The table below lists the minimum direct gaps of 8 crystals of space group C2/m, calculated with PBE0@PBE in GPAW. The geometries were taken from an earlier relaxation carried out with PBEsol. Mean atomic masses are included for reference. They follow from the formula and are not outputs of the calculations.

\begin{tabular}{lrr}
\hline
crystal & minimum direct gap (eV) & mean atomic mass (u) \\
\hline
NaTlSb2Te4 & 1.54 & 123 \\
NaTlSb2Se4 & 1.57 & 98 \\
NaTlSb2S4 & 1.68 & 75 \\
SiGe & 2.04 & 50 \\
SiGe3O8 & 4.92 & 31 \\
Si3GeO8 & 6.78 & 24 \\
Rb2K3Cl5 & 7.41 & 47 \\
Lu2Si2O7 & 7.42 & 47 \\
\hline
\end{tabular}

A larger minimum direct gap mostly goes together with a lower mean atomic mass in this table. The tendency does not hold for Lu2Si2O7 and Si3GeO8: with 7.42 eV the minimum direct gap of Lu2Si2O7 is larger than the 6.78 eV of Si3GeO8, while the mean atomic mass of Lu2Si2O7, 47 u, is higher than that of Si3GeO8, 24 u. The largest minimum direct gap in the table belongs to Lu2Si2O7 (7.42 eV), the smallest to NaTlSb2Te4 (1.54 eV). The calculations give no indication of whether each of these crystals can be produced. Some of them have so far been described only in theory.